# Band gap, formation energy, density and effective electron mass of crystals that contain tin: calculated values

This exercise uses calculated data for 8 crystals that contain tin. The table gives band gap, formation energy, density and effective electron mass, obtained with r2SCAN in VASP 6.6.1.

```
crystal            band gap (eV)  formation energy (eV/atom)  density (g/cm³)  electron mass (mₑ)
Sn3N4 (I-43d)                0.6                       0.190              6.6                0.10
Li2SnTe3 (Cc)                1.3                      −0.701              4.4                0.59
ZnBeGeSnP4 (Aem2)            0.7                      −0.239              4.0                0.25
MgAg2SnS4 (I-42m)            1.0                      −0.661              4.2                0.20
Ge3Sn3N8 (Pm)                1.1                       0.082              5.7                0.18
CaTi2SnO6 (P4mm)             1.3                      −2.943              4.6                0.94
CaSn2PbO6 (I-42m)            2.3                      −2.034              7.4                0.39
Si3SnO8 (Fmm2)               4.2                      −2.600              2.3                0.86
```

Compare any two crystals in the table. In most cases, the one with the larger band gap has the lower formation energy. An exception to the trend: CaSn2PbO6 has a larger band gap than CaTi2SnO6 (2.3 eV against 1.3 eV), but a higher formation energy (−2.034 eV/atom against −2.943 eV/atom). The band gap ranges from 0.6 eV for Sn3N4 to 4.2 eV for Si3SnO8. So Si3SnO8 has the largest value, and Sn3N4 has the smallest. Consider only the 3 crystals that contain oxygen. Their mean band gap comes to 2.6 eV. The remaining crystals give a mean of 0.9 eV.